Calculations with PET-OMAD-S in UPET gave the Young's modulus, Debye temperature and Poisson's ratio of 9 crystals of space group Cm, which are listed in the table.

<table>
<tr><th>crystal</th><th>Young's modulus (GPa)</th><th>elastic Debye temperature (K)</th><th>Poisson's ratio</th></tr>
<tr><td>MgCd6Te6Se</td><td>35.32</td><td>160.3</td><td>0.35</td></tr>
<tr><td>ZnCd4Se4S</td><td>47.27</td><td>201.3</td><td>0.36</td></tr>
<tr><td>Mg6BiAs3</td><td>49.38</td><td>247.6</td><td>0.32</td></tr>
<tr><td>Sc2AsN</td><td>61.73</td><td>300.6</td><td>0.39</td></tr>
<tr><td>Si2Ge4SnPb</td><td>73.86</td><td>258.0</td><td>0.28</td></tr>
<tr><td>InB2Bi2As</td><td>83.53</td><td>239.3</td><td>0.30</td></tr>
<tr><td>YAlInN3</td><td>128.28</td><td>414.2</td><td>0.34</td></tr>
<tr><td>AlB4SbAs4</td><td>178.13</td><td>494.3</td><td>0.22</td></tr>
<tr><td>Nb4As3P</td><td>206.99</td><td>417.6</td><td>0.29</td></tr>
</table>

Where the Debye temperature was higher, the Young's modulus was usually higher too. An exception appeared between Sc2AsN and InB2Bi2As. The Debye temperature was 300.6 K for Sc2AsN and 239.3 K for InB2Bi2As, but the Young's modulus was 61.73 GPa and 83.53 GPa, so the Young's modulus of Sc2AsN was lower.